Values of band gaps for 15 crystals that contain oxygen are given below. They were computed with VASP 6.6.1 using RPBE. Input structures: relaxed with PBEsol. The mean atomic mass is not a calculated result. It follows from the chemical formula.

| crystal | band gap (eV) | mean atomic mass (u) |
|---|---|---|
| FeRuSb2O6 (R3) | 0.000 | 49.6 |
| MgInPO5 (P2_1/c) | 3.067 | 31.3 |
| MnAlIn2O6 (P-3m1) | 0.000 | 40.8 |
| SiO2 (Pccn) | 5.856 | 20.0 |
| YNbO4 (P4/nbm) | 3.659 | 41.0 |
| ZnNi2O4 (spinel) | 0.000 | 35.3 |
| YTaO4 (P2_1/c) | 2.873 | 55.6 |
| WMoO6 (Amm2) | 1.345 | 47.0 |
| CaCrO4 (I4_1/amd) | 2.319 | 26.0 |
| Al2CoO4 (spinel) | 1.135 | 25.3 |
| Zn2SnO4 (Pbam) | 1.456 | 44.8 |
| ScTaO4 (P2/c) | 4.189 | 48.3 |
| BaSrTi2O6 (P4/mmm) | 1.844 | 41.7 |
| ZrO2 (fluorite) | 3.440 | 41.1 |
| TiNi4SiO8 (F-43m) | 1.002 | 31.3 |

Across the listed crystals, band gap and mean atomic mass vary without a clear connection.